### Mean nearest-neighbour distance and surface energy across films with (100) faces

The table below lists mean nearest-neighbour distance and surface energy for 16 films with (100) faces. All values are calculated, using MACE-MPA-0+D3(BJ) in MACE.

```
crystal         crystal structure    film  mean nearest-neighbour distance (Å)  surface energy (J/m²)
Zn4CdSe5(100)               I-4m2   6.2 Å                                2.448                  0.546
ZrTiO4(100)                Pmn2_1   3.9 Å                                1.856                  0.552
Ga2SbP(100)                Pmn2_1   8.3 Å                                2.418                  0.614
Al4GaSb5(100)                Imm2   8.7 Å                                2.647                  0.707
In5AsP4(100)                I-4m2   6.4 Å                                2.539                  0.756
SiGeO4(100)               P-42_1m   4.4 Å                                1.678                  0.757
Ca4Bi2O(100)               I4/mmm  11.8 Å                                2.685                  0.960
AlGa4P5(100)                I-4m2   7.8 Å                                2.332                  1.006
Sr2ZrHfO6(100)               I4/m   5.8 Å                                2.096                  1.264
TiO2(100)                    Pbcn   4.5 Å                                1.801                  1.408
Sr2TaGaO6(100)               I4/m  11.1 Å                                2.042                  1.445
HfO2(100)                  Pca2_1   7.8 Å                                2.004                  1.457
Ti2O3(100)                   Pnma  15.8 Å                                2.007                  1.472
TaAsP(100)                   C2/m   8.0 Å                                2.516                  1.874
ZnGeN2(100)                Pna2_1  13.6 Å                                1.885                  1.902
Al2Ru(100)                 I4/mmm   7.9 Å                                2.558                  2.781
```

- The largest mean nearest-neighbour distance in the table belongs to Ca4Bi2O(100) (2.685 Å). The smallest belongs to SiGeO4(100) (1.678 Å).
- Surface energy and mean nearest-neighbour distance don't seem related here. Neither one tells you much about the other.
- For SiGeO4(100) the surface energy is 0.757 J/m², for In5AsP4(100) it is 0.756 J/m², so nearly the same. The mean nearest-neighbour distance is 1.678 Å for SiGeO4(100) but 2.539 Å for In5AsP4(100).